The rows hold 9 copper interstitials. Their maximum shift of a host atom and defect formation energy are calculated values, obtained with MACE-MPA-0 in MACE 0.3.16.

```
crystal	crystal structure	defect	max. shift of a host atom (Å)	defect formation energy (eV)
Ge3N4	I-43d	Cu interstitial, cell of 29 atoms	0.4	3.595
SiO2	I-42d	Cu interstitial, +1% biaxial strain in the (001) plane, cell of 25 atoms	0.1	3.115
La2Lu2Y2O9	P3m1	Cu interstitial, cell of 46 atoms	0.7	2.667
LuTlSe2	R-3m	Cu interstitial, cell of 29 atoms	0.6	1.037
InN	zinc blende	Cu interstitial, cell of 33 atoms	0.1	2.495
LaScTa2O8	Cm	Cu interstitial, cell of 25 atoms	0.3	2.412
Si9GeC2	Pm	Cu interstitial, cell of 25 atoms	0.2	1.193
LuNiP	half-Heusler	Cu interstitial, cell of 25 atoms	0.1	1.832
PbS	rock salt	Cu interstitial, cell of 33 atoms	0.3	0.854
```

Defect formation energy and maximum shift of a host atom show no clear relation in this table. The highest defect formation energy belongs to the Cu interstitial in Ge3N4 (3.595 eV), and the lowest defect formation energy to the Cu interstitial in PbS (0.854 eV). The 3 crystals that contain oxygen have a mean defect formation energy of 2.731 eV. The others average 1.834 eV.

The energies are for neutral defects, with atoms exchanged with the pure elements.